### Computed distance to the site's neighbours, change in volume per atom and substitution energy of germanium-doped crystals

Here 12 germanium-doped crystals appear with their distance to the site's neighbours, change in volume per atom and substitution energy, each computed with PBEsol using GPAW.

| crystal | crystal structure | defect | mean distance to neighbours (Å) | change in volume (%) | substitution energy (eV) |
|---|---|---|---|---|---|
| Na3P | P6_3/mmc | Ge-doped, cell of 24 atoms | 3.125 | 2.97 | 1.746 |
| AlGa3In2As6 | Pm | Ge-doped, cell of 24 atoms | 2.499 | 1.19 | 1.071 |
| MgZnAl4S8 | F-43m | Ge-doped, cell of 28 atoms | 2.506 | 0.97 | 2.524 |
| Ga3AlAs4 | Cm | Ge-doped, cell of 32 atoms | 2.501 | 0.86 | 1.398 |
| MgGa2SnAs4 | I-42m | Ge-doped, cell of 32 atoms | 2.511 | 0.86 | 1.008 |
| AlGa2InS6 | R3 | Ge-doped, cell of 30 atoms | 2.535 | 0.81 | 1.223 |
| Al4As3P | Pmm2 | Ge-doped, −2.4% biaxial strain in the (001) plane, cell of 32 atoms | 2.429 | 0.76 | 2.197 |
| Ba3SrSi8 | R32 | Ge-doped, cell of 24 atoms | 2.503 | 0.64 | -0.134 |
| TaSi2 | P6_222 | Ge-doped, cell of 27 atoms | 2.860 | 0.57 | 0.467 |
| Ga | Cmce | Ge-doped, cell of 32 atoms | 2.701 | 0.29 | 0.208 |
| KGa3 | F222 | Ge-doped, cell of 24 atoms | 2.713 | 0.26 | 0.575 |
| Al3SbAs2 | Imm2 | Ge-doped, cell of 30 atoms | 2.479 | -1.43 | 0.908 |

In most pairs of crystals, the one with the higher substitution energy also has the larger change in volume per atom. Compare Ge-doped Al4As3P with Ge-doped AlGa3In2As6: Ge-doped Al4As3P has the higher substitution energy (2.197 eV versus 1.071 eV) but the smaller change in volume per atom (0.76 % versus 1.19 %). Ge-doped Al3SbAs2 and Ge-doped Ba3SrSi8 also break the tendency: Ge-doped Al3SbAs2 has the higher substitution energy (0.908 eV against -0.134 eV), yet its change in volume per atom is smaller than that of Ge-doped Ba3SrSi8 (-1.43 % against 0.64 %). The substitution energy peaks at 2.524 eV for Ge-doped MgZnAl4S8 and bottoms out at -0.134 eV for Ge-doped Ba3SrSi8. Averaged over the 6 crystals that contain aluminium, the substitution energy is 1.554 eV. The remaining crystals average 0.645 eV. Each defect is neutral, and its energy counts the exchanged atoms against the pure elements.